## Point defects in crystals that contain carbon: density of states near the Fermi level, change in volume per atom and distance to the site's neighbours

This entry collects 9 point defects in crystals that contain carbon. For each one I list the density of states near the Fermi level, change in volume per atom and distance to the site's neighbours, calculated in VASP at the r2SCAN level.

| crystal | crystal structure | defect | DOS within 0.4 eV of the Fermi level (states/eV per atom) | change in volume (%) | mean distance to neighbours (Å) |
|---|---|---|---|---|---|
| Zr5C2N3 | R-3m | 25% P | 0.279 | 3.8 | 2.61 |
| HfTi2CN2 | P3m1 | 12.5% P | 0.329 | 4.8 | 2.39 |
| Nb2CN | Imm2 | 12.5% B | 0.526 | 0.7 | 2.27 |
| Zr3CN2 | P-6m2 | 5.56% Mo | 0.248 | -1.1 | 2.26 |
| ZrTa3C4 | C2/m | 16.7% W | 0.308 | -0.9 | 2.24 |
| TaSiC2 | P3m1 | 8.33% In | 0.213 | 0.7 | 2.22 |
| Ti3Mo3C2N4 | P3m1 | 8.33% O | 0.425 | 0.0 | 2.18 |
| Hf4CN | Cmmm | 6.25% V | 0.437 | -2.0 | 2.14 |
| NbSiC2 | P3m1 | 6.25% N | 0.316 | -0.7 | 2.01 |

Of all rows, Nb2CN with 12.5% B shows the highest density of states near the Fermi level, at 0.526 states/eV per atom. The lowest density of states near the Fermi level belongs to TaSiC2 with 8.33% In, at 0.213 states/eV per atom. There is no clear trend linking the density of states near the Fermi level to the distance to the site's neighbours across these rows. Averaged over the 3 crystals that contain zirconium, the density of states near the Fermi level is 0.278 states/eV per atom. For the rest it is 0.374 states/eV per atom.